Calculated values of work function and density of states near the Fermi level for 19 films with (100) faces follow. All runs used PBEsol in SIESTA. Structure relaxation was done separately, with r2SCAN.

```
crystal	crystal structure	film	work function (eV)	DOS within 0.2 eV of the Fermi level (states/eV per atom)
Cu2SiTe3(100)	Imm2	8.4 Å	4.8	0.20
NiPdSi2(100)	P2_1	13.5 Å	4.8	0.34
AlCu3Pt4(100)	I4/mmm	9.9 Å	5.0	0.37
HfSi(100)	Pnma	6.8 Å	2.5	0.45
VO2(100)	P4_2/mnm	11.3 Å	5.7	0.46
LaTiO3(100)	Pnma	8.4 Å	2.4	0.49
TaPt3(100)	Pmmn	9.1 Å	5.0	0.57
Cu2As(100)	P4/nmm	5.6 Å	4.8	0.57
Hf4N3(100)	I4/mmm	9.0 Å	2.5	0.58
RuWO4(100)	Cmmm	13.5 Å	5.5	0.59
Lu2Pd2Pb(100)	P4/mbm	7.7 Å	3.2	0.62
W2MoSi4Ge2(100)	Fmm2	4.6 Å	4.6	0.65
RuWN(100)	P4/nmm	7.0 Å	4.5	0.65
ZrAl3(100)	I4/mmm	6.0 Å	4.0	0.72
HfVSi(100)	P4/nmm	3.6 Å	3.6	1.22
TaW(100)	Cmmm	9.6 Å	3.4	1.24
Rh2Ru5(100)	C2/m	8.8 Å	4.7	1.29
YScSb(100)	P4/nmm	4.3 Å	2.6	1.66
Ni2PtRu3(100)	Pmma	7.4 Å	4.9	1.73
```

The work function ranges from 2.4 eV for LaTiO3(100) to 5.7 eV for VO2(100). Knowing the work function of a crystal in this table says little about its density of states near the Fermi level.